# Table of volume per atom and effective electron mass for crystals that contain oxygen

For 10 crystals that contain oxygen, the table lists volume per atom and effective electron mass as calculated at the LDA level in VASP 6.6.1.

```
crystal             volume per atom (Å³)  electron mass (mₑ)
Sr2HfPbO6 (Amm2)                    14.1                0.26
Na3TaSb2O9 (P-3m1)                  11.9                0.29
ScGaO3 (R32)                        10.4                0.49
TaNbH2O6 (R32)                       8.7                0.53
AlAgH2CO5 (Imma)                     9.5                0.56
Hf2SiGeO8 (I-4m2)                   11.0                0.60
LaMgScO4 (I4mm)                     11.7                0.61
Sr3ZrHfTiO9 (Amm2)                  12.9                0.64
ZrSiN2O (Cc)                        15.1                2.32
Mn2P2O7 (P2_1/c)                    10.9                2.92
```

The effective electron mass is largest for Mn2P2O7 and smallest for Sr2HfPbO6. Sorting by effective electron mass does not bring the volume per atom into any clear order.

Volumes from LDA are usually slightly smaller than measured ones, which makes the densities slightly too high.